# Crystals of space group Imm2 that contain phosphorus and their bulk modulus and mean nearest-neighbour distance

Below are the bulk modulus and mean nearest-neighbour distance of 14 crystals of space group Imm2 that contain phosphorus. All values were calculated with PET-OMat-S using UPET 0.3.1.

| crystal | bulk modulus (GPa) | mean nearest-neighbour distance (Å) |
|---|---|---|
| Al2InAsP2 | 69.2 | 2.432 |
| AlGa4AsP4 | 73.5 | 2.397 |
| Al3In2P5 | 73.0 | 2.418 |
| Ga2InAsP2 | 63.7 | 2.436 |
| Ga2In3As3P2 | 55.9 | 2.503 |
| B7As2P3N2 | 170.1 | 1.870 |
| TiVP2 | 143.1 | 2.426 |
| Ga2InP3 | 69.4 | 2.412 |
| Ga2SbAsP2 | 42.6 | 2.474 |
| Ga3BiSbP | 47.1 | 2.585 |
| Al3In2AsP4 | 69.7 | 2.428 |
| Al7Sb4P3 | 60.0 | 2.535 |
| GaIn4P5 | 61.1 | 2.501 |
| Ga3AsP2 | 70.0 | 2.399 |

At the top end of the bulk modulus column is B7As2P3N2 (170.1 GPa), and at the bottom end is Ga2SbAsP2 (42.6 GPa). Where the bulk modulus is higher, the mean nearest-neighbour distance is usually smaller. A case that breaks the pattern is TiVP2 next to Ga3AsP2. Its bulk modulus is higher, 143.1 GPa compared with 70.0 GPa, and still its mean nearest-neighbour distance is larger, 2.426 Å compared with 2.399 Å. Splitting the table, we find a mean bulk modulus of 60.4 GPa for the 8 crystals that contain gallium and 97.5 GPa for the others.